Distance to the site's neighbours and substitution energy of point defects in crystals that contain sulfur, calculated values

Here are the distance to the site's neighbours and substitution energy of 11 point defects in crystals that contain sulfur. None of these values is taken from experiment: each comes from my own MACE-MPA-0+D3(BJ) calculation in MACE 0.3.16.

| crystal | crystal structure | defect | mean distance to neighbours (Å) | substitution energy (eV) |
|---|---|---|---|---|
| AlAgS2 | I-42d | Pb-doped, cell of 32 atoms | 2.66 | 2.8 |
| Zr2HfSeS5 | P3m1 | Bi-doped, cell of 36 atoms | 3.07 | 1.7 |
| W3MoSe5S3 | P3m1 | Sb-doped, cell of 36 atoms | 2.76 | 1.7 |
| In2SeS | R3m | P-doped, cell of 32 atoms | 2.51 | 1.6 |
| MoTeS | P-3m1 | As-doped, −0.8% biaxial strain in the (0001) plane, cell of 24 atoms | 2.56 | 1.3 |
| Pd3P2S8 | P-3m1 | As-doped, cell of 26 atoms | 2.25 | 1.2 |
| Sb4Se3S3 | Pm | As-doped, cell of 40 atoms | 2.71 | 1.0 |
| In6TeSe3S2 | – | I-doped, sheet, cell of 36 atoms | 3.00 | 0.1 |
| Ga3InSe2S2 | P3m1 | Zn-doped, cell of 32 atoms | 2.39 | 0.0 |
| BiSb3Te5S | R3m | Se-doped, cell of 40 atoms | 2.84 | -0.2 |
| PtSn2S6 | C2/m | Cl-doped, cell of 27 atoms | 2.66 | -0.3 |

In this table Bi-doped Zr2HfSeS5 has the largest distance to the site's neighbours, 3.07 Å, and As-doped Pd3P2S8 the smallest, 2.25 Å. The substitution energy and the distance to the site's neighbours do not appear to be related in any clear way here.